**Point defects in crystals that contain nitrogen: gap between filled and empty levels and maximum atomic spin moment**

The table below lists the gap between filled and empty levels and maximum atomic spin moment of 7 point defects in crystals that contain nitrogen, all calculated with HSE06 in VASP. We take the structures as relaxed with r2SCAN and do not relax them again.

```json
[
  {"crystal": "Ba2H3NO6", "crystal structure": "P-62m", "defect": "K-doped, cell of 24 atoms", "gap between filled and empty levels (eV)": 0.164, "max. spin moment of an atom (μB)": 0.139},
  {"crystal": "CuBC4N4", "crystal structure": "P-43m", "defect": "Ga-doped, cell of 40 atoms", "gap between filled and empty levels (eV)": 0.241, "max. spin moment of an atom (μB)": 0.147},
  {"crystal": "Al5GaN6", "crystal structure": "P3m1", "defect": "5.56% C", "gap between filled and empty levels (eV)": 0.000, "max. spin moment of an atom (μB)": 0.312},
  {"crystal": "Mg3BN3", "crystal structure": "P4/mmm", "defect": "B vacancy, cell of 55 atoms", "gap between filled and empty levels (eV)": 0.000, "max. spin moment of an atom (μB)": 0.341},
  {"crystal": "B2PN", "crystal structure": "R3m", "defect": "P vacancy, cell of 27 atoms", "gap between filled and empty levels (eV)": 1.591, "max. spin moment of an atom (μB)": 0.380},
  {"crystal": "Si5SnN8", "crystal structure": "Pm", "defect": "In-doped, cell of 28 atoms", "gap between filled and empty levels (eV)": 0.645, "max. spin moment of an atom (μB)": 0.494},
  {"crystal": "Si2GeN4", "crystal structure": "P2_1/m", "defect": "Si vacancy (site 2 of 2), cell of 27 atoms", "gap between filled and empty levels (eV)": 0.000, "max. spin moment of an atom (μB)": 0.677}
]
```

The largest maximum atomic spin moment belongs to the Si vacancy in Si2GeN4 (0.677 μB) and the smallest to K-doped Ba2H3NO6 (0.139 μB). The maximum atomic spin moment and the gap between filled and empty levels show no clear relation in this table.